# Films that contain cadmium: surface energy, mean nearest-neighbour distance and density of states near the Fermi level

Calculations with PBE in the unnamed code were carried out for 7 films that contain cadmium, and the resulting surface energy, mean nearest-neighbour distance and density of states near the Fermi level are tabulated below.

| crystal | crystal structure | film | surface energy (J/m²) | mean nearest-neighbour distance (Å) | DOS within 0.2 eV of the Fermi level (states/eV per atom) |
|---|---|---|---|---|---|
| CdSnTe3(11-20) | R3m | 6.6 Å | 0.2 | 2.809 | 0.503 |
| Mn3CdTe4(10-10) | P-3m1 | 3.7 Å | 0.4 | 2.812 | 0.472 |
| Na2CdPb(110) | F-43m | 8.0 Å | 0.4 | 3.170 | 0.512 |
| Cd2Ni3Sn2(001) | C2/m | 4.9 Å | 0.8 | 2.572 | 0.742 |
| Hf2Cd(001) | I4/mmm | 20.6 Å | 2.5 | 3.074 | 1.022 |
| Hf4CdPt(100) | C2/m | 5.8 Å | 2.6 | 2.872 | 2.126 |
| Hf4CdPd(100) | C2/m | 5.9 Å | 2.6 | 2.904 | 2.158 |

Hf4CdPd(100) has the highest density of states near the Fermi level of the table, 2.158 states/eV per atom, and Mn3CdTe4(10-10) the lowest, 0.472 states/eV per atom. The surface energy mostly increases along with the density of states near the Fermi level.

An exception is CdSnTe3(11-20): its density of states near the Fermi level is higher than that of Mn3CdTe4(10-10) (0.503 states/eV per atom against 0.472 states/eV per atom), yet its surface energy is lower (0.2 J/m² against 0.4 J/m²). The mean density of states near the Fermi level is 1.769 states/eV per atom for the 3 crystals that contain hafnium and 0.557 states/eV per atom for all others in the table.